Table: substitution energy and maximum atomic spin moment for lead-doped crystals that contain oxygen

The table below lists the substitution energy and maximum atomic spin moment of 9 lead-doped crystals that contain oxygen, which I calculated with r2SCAN+rVV10 in the unnamed plane-wave code.

\begin{tabular}{lrrrr}
\hline
crystal & crystal structure & defect & substitution energy (eV) & max. spin moment of an atom (μB) \\
\hline
VO2 & P4\_2/mnm & Pb-doped, cell of 24 atoms & 5.56 & 1.06 \\
La2O3 & P-3m1 & Pb-doped, cell of 45 atoms & 7.18 & 0.15 \\
Y2O3 & Ia-3 & Pb-doped, cell of 40 atoms & 7.74 & 0.20 \\
ScAlGaInO6 & R3 & Pb-doped, cell of 40 atoms & 7.81 & 0.16 \\
ScInO3 & R3c & Pb-doped, cell of 40 atoms & 2.67 & 0.16 \\
TaNO & C2/m & Pb-doped, cell of 48 atoms & 8.62 & 0.60 \\
Sc2O3 & C2/m & Pb-doped, cell of 30 atoms & 8.56 & 0.18 \\
LaYAl2O6 & R32 & Pb-doped, cell of 40 atoms & 9.41 & 0.15 \\
SrSc2O4 & Cmcm & Pb-doped, cell of 42 atoms & 7.94 & 0.19 \\
\hline
\end{tabular}

In this set, the maximum atomic spin moment and the substitution energy appear to vary independently of each other.

I treat all defects as neutral, with energies referred to atoms exchanged with the pure elements.